The minimum direct gap, mean nearest-neighbour distance and electron affinity of 11 films with (001) faces were computed with PBEsol. VASP was used for all runs, and the table shows the results.

```
crystal           crystal structure                     film  minimum direct gap (eV)  mean nearest-neighbour distance (Å)  electron affinity (eV)
NaCl(001)                 rock salt                   14.0 Å                     5.02                               2.7797                    1.68
Na2SO4(001)                    Fddd                   15.4 Å                     4.92                               1.7292                    2.11
MgHf2O5(001)                   Cmcm                    5.2 Å                     3.65                               1.9227                    2.20
SrS(001)                  rock salt                   14.9 Å                     2.30                               2.9604                    2.26
MgS(001)                  rock salt                   15.5 Å                     3.04                               2.5565                    2.72
CaTiO3(001)                    Pnma                   10.7 Å                     2.71                               1.9499                    3.47
PbSe(001)                 rock salt                   15.2 Å                     0.59                               2.9357                    3.87
Mg2Cd3O5(001)                     –  12 Å, Mg at the surface                     1.37                               2.1965                    4.44
Bi2O3(001)                  P-42_1c                   11.1 Å                     1.84                               2.1269                    4.82
Zr3Hf3Se4O8(001)                  –   8 Å, Se at the surface                     1.49                               2.1924                    4.97
NaIO4(001)                   I4_1/a                    8.8 Å                     2.13                               1.9021                    6.11
```

As a tendency, the electron affinity is smaller in crystals whose minimum direct gap is larger. NaIO4(001) and PbSe(001) break the tendency. With 2.13 eV, NaIO4(001) has a larger minimum direct gap than PbSe(001), which has 0.59 eV. Yet the electron affinity of NaIO4(001), 6.11 eV, is larger than that of PbSe(001), 3.87 eV.